**Density and volume per atom of crystals of three elements**

The table lists density and volume per atom for 14 crystals of three elements, all calculated with PBEsol in GPAW 26.7.0.

<table>
<tr><th>crystal</th><th>structure</th><th>density (g/cm³)</th><th>volume per atom (Å³)</th></tr>
<tr><td>VWN2</td><td>Amm2</td><td>11.75</td><td>9.3</td></tr>
<tr><td>CoPtB</td><td>Fmmm</td><td>13.96</td><td>10.5</td></tr>
<tr><td>AgNbO3</td><td>Cmcm</td><td>6.97</td><td>11.9</td></tr>
<tr><td>PdRhO2</td><td>R-3m</td><td>8.37</td><td>12.0</td></tr>
<tr><td>Ni3Si5Sb</td><td>P3m1</td><td>5.54</td><td>14.6</td></tr>
<tr><td>TiMoGe4</td><td>P2/c</td><td>7.90</td><td>15.2</td></tr>
<tr><td>TaW2Mo</td><td>Ama2</td><td>16.36</td><td>16.4</td></tr>
<tr><td>BaSr3F8</td><td>C2/m</td><td>4.54</td><td>16.8</td></tr>
<tr><td>LiTiSe2</td><td>P-3m1</td><td>4.97</td><td>17.8</td></tr>
<tr><td>GaInS3</td><td>C2/m</td><td>4.32</td><td>21.6</td></tr>
<tr><td>TaSi5Ge6</td><td>P-4m2</td><td>4.75</td><td>22.0</td></tr>
<tr><td>Al5GaAs6</td><td>Pmm2</td><td>3.94</td><td>23.0</td></tr>
<tr><td>Na3SbSe4</td><td>I-43m</td><td>4.15</td><td>25.3</td></tr>
<tr><td>In5AuSe8</td><td>F-43m</td><td>6.42</td><td>25.9</td></tr>
</table>

- Of the crystals in the table, In5AuSe8 has the largest volume per atom, 25.9 Å³, and VWN2 the smallest volume per atom, 9.3 Å³.
- Crystals with a larger volume per atom mostly have a lower density, though not without exceptions.
- Against the trend, the density of TaW2Mo (16.36 g/cm³) is higher than that of AgNbO3 (6.97 g/cm³), even though the volume per atom of TaW2Mo is larger, 16.4 Å³ against 11.9 Å³.
- Density equals mean atomic mass divided by volume per atom. TaW2Mo has the larger volume per atom, but its atoms average 161 u against 50 u for AgNbO3, which makes TaW2Mo the denser of the two.
- A mean volume per atom of 23.0 Å³ belongs to the 3 crystals that contain selenium. For the remaining crystals it is 15.8 Å³.